We calculated the maximum shift of a host atom and outward shift of the neighbours of 17 tin vacancies in crystals that contain tin using GFN1-xTB as implemented in tblite 0.8.0. The table below collects the values.

| crystal | crystal structure | defect | max. shift of a host atom (Å) | mean outward shift of neighbours (Å) |
|---|---|---|---|---|
| Ge7Sn | P3m1 | Sn vacancy, +3% biaxial strain in the (0001) plane, cell of 31 atoms | 0.30 | -0.194 |
| Ge5Sn | Cm | Sn vacancy (site 1 of 2), cell of 35 atoms | 0.38 | -0.289 |
| SiGe7Sn2 | Cm | Sn vacancy (next to 3 Ge and 1 Si), cell of 29 atoms | 0.44 | -0.092 |
| SiGe3Sn2 | P3m1 | Sn vacancy (site 2 of 2), cell of 23 atoms | 0.47 | -0.334 |
| SiGe2Sn | R3m | Sn vacancy (site 1 of 2), cell of 31 atoms | 0.54 | -0.431 |
| Si5Sn3 | P3m1 | Sn vacancy (next to 1 Si and 3 Sn), cell of 31 atoms | 0.66 | -0.422 |
| Si7Sn | Pm | Sn vacancy, −1% biaxial strain in the (001) plane, cell of 31 atoms | 0.70 | -0.592 |
| GeSn | P3m1 | Sn vacancy (site 3 of 3), cell of 23 atoms | 0.72 | -0.438 |
| Si4Sn | Cm | Sn vacancy (site 1 of 2), cell of 29 atoms | 0.82 | -0.689 |
| SiSn5 | P-3m1 | Sn vacancy (site 5 of 5), cell of 35 atoms | 0.88 | -0.855 |
| Si2Sn3 | R-3m | Sn vacancy (site 3 of 3), cell of 29 atoms | 1.07 | -0.876 |
| Ge3Sn | Cm | Sn vacancy (next to 1 Ge and 3 Sn), cell of 23 atoms | 1.28 | -0.537 |
| Si7Sn2C | Cm | Sn vacancy (site 2 of 2), cell of 29 atoms | 1.37 | -0.650 |
| Ge5Sn3 | P3m1 | Sn vacancy (next to 3 Ge and 1 Sn), cell of 31 atoms | 1.71 | -0.677 |
| SiSn | R3m | Sn vacancy (site 5 of 5), cell of 29 atoms | 2.42 | -0.768 |
| Si3Sn | P-3m1 | Sn vacancy, cell of 31 atoms | 2.42 | -0.765 |
| Si2Sn | P3m1 | Sn vacancy (site 2 of 2), cell of 23 atoms | 2.99 | -0.838 |

Among these crystals, the Sn vacancy in SiGe7Sn2 had the largest outward shift of the neighbours, at -0.092 Å, and the Sn vacancy in Si2Sn3 the smallest, at -0.876 Å. The outward shift of the neighbours and the maximum shift of a host atom tended to move in opposite directions in this table. A counterexample came from the Sn vacancy in Ge5Sn3 and the Sn vacancy in SiSn5: with -0.677 Å the outward shift of the neighbours of the Sn vacancy in Ge5Sn3 was larger than the -0.855 Å of the Sn vacancy in SiSn5, but its maximum shift of a host atom of 1.71 Å was larger than 0.88 Å. Among the 8 crystals that contain germanium, the outward shift of the neighbours averaged -0.374 Å, against -0.717 Å among the rest.